Computed formation energy and band gap of crystals that contain gallium

I computed formation energy and band gap for 18 crystals that contain gallium with WC, using SIESTA 5.4.2. The results are in the table.

```
crystal         structure  formation energy (eV/atom)  band gap (eV)
GaIn2SbP2            P3m1                      −0.092           0.00
GaSb          zinc blende                      −0.120           0.00
GaInSb2             F-43m                      −0.079           0.00
GaIn3Te2Se2          F222                      −0.321           0.00
GaIn5SbAs4P            Cm                      −0.170           0.00
GaIn5Sb5P              Cm                      −0.074           0.00
AlGaIn2Te3Se         Immm                      −0.310           0.00
Cs2LiGaI6          P4/mmm                      −1.433           0.00
Cs3GaCl6            Fm-3m                      −1.950           3.66
GaCuS2               P3m1                      −0.511           0.00
KNaGa2O4               P1                      −1.946           2.88
RbGaTe2          P6_3/mmc                      −0.529           0.00
Ga5Sb2P3              R3m                      −0.206           0.00
GaInS3                 Cc                      −0.702           1.15
AlGa3O6                Cm                      −2.297           2.43
Cs2KGaCl6           F-43m                      −1.883           3.68
AlGaAsP            Pmc2_1                      −0.435           1.33
GaInSbP                Cm                      −0.136           0.00
```

Crystals with a higher formation energy mostly have a smaller band gap. AlGaAsP and Cs2LiGaI6 go against this. AlGaAsP has the higher formation energy (−0.435 eV/atom against −1.433 eV/atom), yet its band gap is larger: 1.33 eV against 0.00 eV. Crystals that contain caesium (3 of them) show a mean formation energy of −1.755 eV/atom. The others show −0.529 eV/atom.